I ran rev-vdW-DF2 calculations in VASP 6.6.1 for 8 sheets that contain scandium and collected their mean nearest-neighbour distance, energy above the bulk, layer spacing and band gap in the table below.

```
crystal,form,mean nearest-neighbour distance (Å),energy above the bulk (J/m²),layer spacing (Å),band gap (eV)
ScInSe3,3 layers,2.61,0.464,9.75,0.00
Sc2Te2S,2 layers,2.71,0.332,9.84,0.00
ScGe2SbSe5,2 layers,2.76,0.486,16.09,0.00
Sc2TeSe2,2 layers,2.74,0.327,9.62,0.32
Sc4Te5Se,2 layers,2.80,0.347,9.94,0.41
ScFeCl6,2 layers,2.41,0.207,5.84,0.61
Sc2Ge2Se5,2 layers,2.72,0.286,15.88,0.85
Sc2Ge2S5,2 layers,2.60,0.288,15.16,0.99
```

Averaged over the 3 crystals that contain germanium, the band gap is 0.61 eV, against 0.27 eV for the rest. The data show an inverse link between energy above the bulk and band gap, although some crystals may not follow it. An example against the trend: Sc2Ge2S5 has a higher energy above the bulk than ScFeCl6, 0.288 J/m² compared with 0.207 J/m², and still a larger band gap, 0.99 eV compared with 0.61 eV.